**Point defects in crystals that contain sulfur and their defect formation energy, maximum shift of a host atom and gap between filled and empty levels**

The table lists the defect formation energy, maximum shift of a host atom and gap between filled and empty levels of 9 point defects in crystals that contain sulfur, calculated with PBE in SIESTA 5.4.2.

```
crystal    crystal structure                                               defect  defect formation energy (eV)  max. shift of a host atom (Å)  gap between filled and empty levels (eV)
Zn2CdSeS2               P3m1                     O interstitial, cell of 25 atoms                         -0.17                          0.663                                      0.84
Cd4Te2SeS               P3m1          Cd vacancy (next to 4 Te), cell of 31 atoms                          1.96                          0.347                                      0.00
Sn2SeS3                 Ima2  Sn vacancy (next to 4 S and 2 Se), cell of 23 atoms                          3.45                          1.046                                      0.70
ZnCd3S4                 P3m1           Cd vacancy (site 2 of 3), cell of 31 atoms                          3.91                          0.224                                      0.00
ZnHgS2                  P3m1                  Hg-on-Zn antisite, cell of 36 atoms                          0.75                          0.201                                      0.64
Cd4SeS3                P-43m                   S-on-Se antisite, cell of 32 atoms                         -0.16                          0.088                                      1.00
PbS                rock salt                         Pb vacancy, cell of 31 atoms                          2.81                          0.078                                      0.00
CdS              zinc blende                    Cd interstitial, cell of 33 atoms                          2.57                          0.223                                      0.83
Zn6SeS5                   Cm     Se-on-S antisite (site 2 of 5), cell of 24 atoms                          0.54                          0.108                                      1.91
```

The defect formation energy ranges from -0.17 eV for the O interstitial in Zn2CdSeS2 to 3.91 eV for the Cd vacancy in ZnCd3S4. A larger gap between filled and empty levels is, for most entries, accompanied by a lower defect formation energy. Compared with the Cd vacancy in Cd4Te2SeS, the Sn vacancy in Sn2SeS3 combines a larger gap between filled and empty levels (0.70 eV versus 0.00 eV) with a higher defect formation energy (3.45 eV versus 1.96 eV), contrary to the tendency stated above. The comparison of the Cd interstitial in CdS with the Hg-on-Zn antisite in ZnHgS2 also departs from the trend. Although the gap between filled and empty levels of the Cd interstitial in CdS is larger (0.83 eV compared with 0.64 eV), its defect formation energy of 2.57 eV is higher than the 0.75 eV found for the Hg-on-Zn antisite in ZnHgS2. Among the entries, 5 crystals contain selenium. Their mean defect formation energy is 1.12 eV, against 2.51 eV for the rest of the table.

The defects are neutral, and their energies refer to atoms exchanged with the pure elements.